The following table contains calculated minimum direct gap and lattice parameter a for 7 crystals of space group P2/m that contain oxygen. The calculations were done with PBE+D3 in CP2K 2026.2.

```
crystal,minimum direct gap (eV),a (Å)
GaAgH4O4,1.0,4.5712
AlGaCu2O4,1.2,5.0810
BaSrAs4O12,2.9,4.9885
LiGaH4O4,3.2,4.6204
NaGaH4O4,2.9,4.6865
BaSrBi4O12,1.2,5.6319
BaSrSb4O12,2.5,5.4409
```

I could not identify a clear trend linking the minimum direct gaps to the lattice parameters a in this set. Replacing one element by the elements below it in the same group raises the lattice parameter a at every step, as the series BaSrAs4O12 4.9885 Å, BaSrSb4O12 5.4409 Å, BaSrBi4O12 5.6319 Å shows.

These calculations do not show whether all of these crystals can be made. Some of them exist only on paper.